A table of films with (11-20) faces that contain oxygen with their surface energy and mean nearest-neighbour distance

In the table, 10 films with (11-20) faces that contain oxygen appear with their surface energy and mean nearest-neighbour distance. Each value was calculated with SevenNet-l3i5+D3(BJ) in SevenNet.

| crystal | crystal structure | film | surface energy (J/m²) | mean nearest-neighbour distance (Å) |
|---|---|---|---|---|
| MgZnO2(11-20) | R-3m | 7.6 Å | 2.139 | 2.051 |
| Al2O3(11-20) | R-3 | 4.8 Å | 1.757 | 1.753 |
| ScAlO3(11-20) | R3m | 6.4 Å | 1.665 | 1.876 |
| LiTaO3(11-20) | R3c | 7.7 Å | 1.588 | 1.914 |
| MgSiO3(11-20) | R3c | 7.3 Å | 1.473 | 1.732 |
| Sc2O3(11-20) | R3m | 6.8 Å | 1.324 | 1.989 |
| LaYO3(11-20) | P3m1 | 3.8 Å | 1.137 | 2.187 |
| Li2TaNbO6(11-20) | R-3 | 5.2 Å | 1.108 | 1.888 |
| ScZnInO4(11-20) | R3m | 3.4 Å | 1.052 | 1.974 |
| KSrCO3F(11-20) | P-6m2 | 7.8 Å | 0.566 | 1.834 |

The highest surface energy in the table belonged to MgZnO2(11-20), at 2.139 J/m², while KSrCO3F(11-20) had the lowest surface energy, at 0.566 J/m². The surface energy did not follow the mean nearest-neighbour distance in any clear way here.